**Calculated density of states at the Fermi level, density and mean nearest-neighbour distance of crystals that contain platinum**

Below are 8 crystals that contain platinum with their density of states at the Fermi level, density and mean nearest-neighbour distance, each calculated in VASP 6.6.1 using LDA.

| crystal | DOS at the Fermi level (states/eV per atom) | density (g/cm³) | mean nearest-neighbour distance (Å) |
|---|---|---|---|
| CoPt2Si6 (Immm) | 0.155 | 7.848 | 2.337 |
| ZnPtSi2 (P-3m1) | 0.418 | 8.149 | 2.469 |
| PtSe2 (CdI2 type) | 0.268 | 10.107 | 2.506 |
| PtMo3 (Pm-3n) | 0.848 | 13.331 | 2.541 |
| Cu3Ag2Pt (P4mm) | 0.300 | 12.515 | 2.546 |
| PtRh2Ru3 (P3m1) | 1.158 | 14.447 | 2.607 |
| ZnPtSb2 (P-3m1) | 0.399 | 10.035 | 2.654 |
| Ag2PtIr3 (P4mm) | 0.743 | 18.534 | 2.699 |

Across the table, densities and densities of states at the Fermi level mostly rise together. Not every pair follows the rule. The density of PtSe2 is higher than that of ZnPtSi2, 10.107 g/cm³ against 8.149 g/cm³, yet its density of states at the Fermi level, 0.268 states/eV per atom, is lower than that of ZnPtSi2, 0.418 states/eV per atom.